I ran HSE06 calculations in VASP for 12 crystals that contain antimony, and the table gives the band gap and effective hole mass that came out of them. Before these calculations, I relaxed the crystal structures with r2SCAN. The mean atomic mass is given by the formula and does not depend on the calculations.

| crystal | structure | band gap (eV) | hole mass (mₑ) | mean atomic mass (u) |
|---|---|---|---|---|
| PtSbAs | P2_13 | 0.33 | 0.17 | 130.6 |
| Ga4BSb2As3 | R3m | 0.42 | 0.16 | 75.8 |
| AgSbSe | Pnma | 0.62 | 0.17 | 102.9 |
| Al6SbAs3P2 | P3m1 | 1.13 | 0.29 | 47.5 |
| Hf2InPt2Sb | I-42d | 1.20 | 0.41 | 164.0 |
| B5SbAs4 | R3m | 1.28 | 0.27 | 47.5 |
| B3Sb2As | P3m1 | 1.30 | 0.22 | 58.5 |
| Hf2AlPt2Sb | I-42d | 1.36 | 0.51 | 149.3 |
| Na2BiSbO4 | C2 | 2.03 | 1.13 | 55.1 |
| Ag2BiSbO4 | C2 | 2.06 | 2.39 | 76.3 |
| K2BiSbO4 | C2 | 2.69 | 1.52 | 59.1 |
| Cs2BiSbO4 | C2 | 3.31 | 3.40 | 82.6 |

On the whole, the effective hole mass is larger where the band gap is larger, though not in every case. Compare B3Sb2As with Al6SbAs3P2. Although B3Sb2As has the larger band gap, 1.30 eV against 1.13 eV, its effective hole mass of 0.22 mₑ is smaller than that of Al6SbAs3P2, 0.29 mₑ. The largest effective hole mass in the table belongs to Cs2BiSbO4, at 3.40 mₑ, and the smallest to Ga4BSb2As3, at 0.16 mₑ.